Crystals of space group C2/m: Poisson's ratio, longitudinal speed of sound, formation energy and transverse speed of sound

For 8 crystals of space group C2/m, the table gives the Poisson's ratio, longitudinal speed of sound, formation energy and transverse speed of sound as calculated with PET-MAD-S 1.6 in UPET.

| crystal | Poisson's ratio | longitudinal speed of sound (km/s) | formation energy (eV/atom) | transverse speed of sound (km/s) |
|---|---|---|---|---|
| ZrHf5C2N4 | 0.209 | 5.857 | −1.7093 | 3.6 |
| K2BiSbTe4 | 0.270 | 2.894 | −0.6905 | 1.6 |
| ZrIn2F6 | 0.278 | 2.327 | −3.0726 | 1.3 |
| Ta2I | 0.280 | 3.875 | 0.4557 | 2.1 |
| Pb8Te7Se | 0.280 | 2.889 | −0.5422 | 1.6 |
| Cs4LiAgBi2 | 0.295 | 1.989 | −0.4968 | 1.1 |
| Ta2Br | 0.302 | 4.083 | 0.0443 | 2.2 |
| Ta2Cl | 0.323 | 3.918 | −0.2168 | 2.0 |

Looking at the formation energy column, the highest value belongs to Ta2I (0.4557 eV/atom) and the lowest to ZrIn2F6 (−3.0726 eV/atom). In most cases, a crystal with a higher formation energy also has a higher Poisson's ratio. The tendency does not hold for Ta2I and Ta2Cl: Ta2I has the higher formation energy, 0.4557 eV/atom against −0.2168 eV/atom, but a lower Poisson's ratio, 0.280 against 0.323. For Ta2Cl −0.2168 eV/atom, Ta2Br 0.0443 eV/atom, Ta2I 0.4557 eV/atom, where a single element moves down its group, the formation energy rises every time.